**Tellurium-doped crystals that contain arsenic compared by distance to the site's neighbours and substitution energy**

Using MACE 0.3.16 at the MACE-MPA-0 level, the distance to the site's neighbours and substitution energy were obtained for 13 tellurium-doped crystals that contain arsenic. They are listed below.

```
crystal     crystal structure                             defect  mean distance to neighbours (Å)  substitution energy (eV)
B6As                     R-3m         Te-doped, cell of 28 atoms                           2.1372                      1.42
Al4AsP3                   R3m         Te-doped, cell of 32 atoms                           2.6732                      0.89
Ca2Be4As3P                 Cm         Te-doped, cell of 50 atoms                           2.5573                      0.39
Ag3AsS4                Pmn2_1         Te-doped, cell of 32 atoms                           2.7158                      0.34
As                          –  Te-doped, sheet, cell of 32 atoms                           2.7248                      0.28
Ga5SbAs4                   Cm         Te-doped, cell of 30 atoms                           2.7301                      0.20
AlGa7As8                   Pm         Te-doped, cell of 32 atoms                           2.7146                      0.14
Ga2SbAs                 P-4m2         Te-doped, cell of 32 atoms                           2.7440                     -0.24
In2SbAs                   R3m         Te-doped, cell of 28 atoms                           2.9265                     -0.28
In4SbAs2P                 R3m         Te-doped, cell of 32 atoms                           2.9162                     -0.34
Ga4SbAs2P                 R3m         Te-doped, cell of 32 atoms                           2.7101                     -0.38
Ca3Hg3As2P                 P3         Te-doped, cell of 27 atoms                           3.3253                     -0.46
Sn4As3P                 Pm-3m         Te-doped, cell of 32 atoms                           3.0534                     -0.55
```

Of all the entries, Te-doped B6As has the highest substitution energy, at 1.42 eV. The lowest is that of Te-doped Sn4As3P, at -0.55 eV. Crystals with a higher substitution energy mostly have a smaller distance to the site's neighbours. Compare Te-doped Ga5SbAs4 with Te-doped Ga4SbAs2P: the substitution energy is 0.20 eV and -0.38 eV respectively, so Te-doped Ga5SbAs4 has the higher substitution energy, yet its distance to the site's neighbours is larger (2.7301 Å against 2.7101 Å). The mean substitution energy is -0.21 eV over the 5 crystals that contain antimony and 0.31 eV over the remainder. We treat the defects as neutral. Their energies refer to exchange of atoms with the pure elements.